A table of band gap, elastic constant C11 and estimated Vickers hardness for crystals that contain aluminium

I calculated the band gap, elastic constant C11 and estimated Vickers hardness of 14 crystals that contain aluminium with PBEsol, using the unnamed plane-wave code, and the values are collected below.

<table>
<tr><th>crystal</th><th>structure</th><th>band gap (eV)</th><th>C11 (GPa)</th><th>estimated Vickers hardness (GPa)</th></tr>
<tr><td>AlGa5N6</td><td>P3m1</td><td>2.115</td><td>350.06</td><td>16.43</td></tr>
<tr><td>Al2GaIn2N5</td><td>R3m</td><td>0.696</td><td>285.79</td><td>11.80</td></tr>
<tr><td>AlIn4N5</td><td>R3m</td><td>0.000</td><td>235.24</td><td>8.72</td></tr>
<tr><td>AlB3As2P2</td><td>R3m</td><td>0.000</td><td>217.97</td><td>8.78</td></tr>
<tr><td>AlB2SbP2</td><td>P3m1</td><td>0.235</td><td>207.24</td><td>11.21</td></tr>
<tr><td>Al2Ga4As3P3</td><td>P3m1</td><td>0.982</td><td>142.84</td><td>6.79</td></tr>
<tr><td>Al4GaP5</td><td>I-4</td><td>1.461</td><td>139.47</td><td>7.08</td></tr>
<tr><td>Al2In3P5</td><td>I-4m2</td><td>1.208</td><td>131.94</td><td>5.54</td></tr>
<tr><td>AlIn4P5</td><td>R3m</td><td>0.892</td><td>122.71</td><td>5.18</td></tr>
<tr><td>Al4SbAs2P</td><td>P3m1</td><td>0.495</td><td>121.81</td><td>5.43</td></tr>
<tr><td>Al2GaB3Sb6</td><td>P3m1</td><td>0.000</td><td>108.46</td><td>5.47</td></tr>
<tr><td>Al4GaSb5</td><td>R3m</td><td>0.629</td><td>97.81</td><td>4.45</td></tr>
<tr><td>InAlSb2</td><td>R3m</td><td>0.405</td><td>84.75</td><td>3.70</td></tr>
<tr><td>InAlSb2</td><td>I-42d</td><td>0.551</td><td>70.61</td><td>3.75</td></tr>
</table>

Most crystals with a higher estimated Vickers hardness also have a higher elastic constant C11. One exception is AlB2SbP2: its estimated Vickers hardness is higher than that of AlIn4N5 (11.21 GPa against 8.72 GPa), yet its elastic constant C11 is lower (207.24 GPa against 235.24 GPa). AlGa5N6 has the highest estimated Vickers hardness in the table (16.43 GPa), and InAlSb2 (R3m) has the lowest estimated Vickers hardness (3.70 GPa). Split by whether they contain nitrogen, the crystals give mean estimated Vickers hardnesses of 12.32 GPa (the 3 that do) and 6.13 GPa (the rest). PBEsol tends to give band gaps that are smaller than measured ones. These calculations do not show whether all of these crystals can be made, and some of them exist only on paper.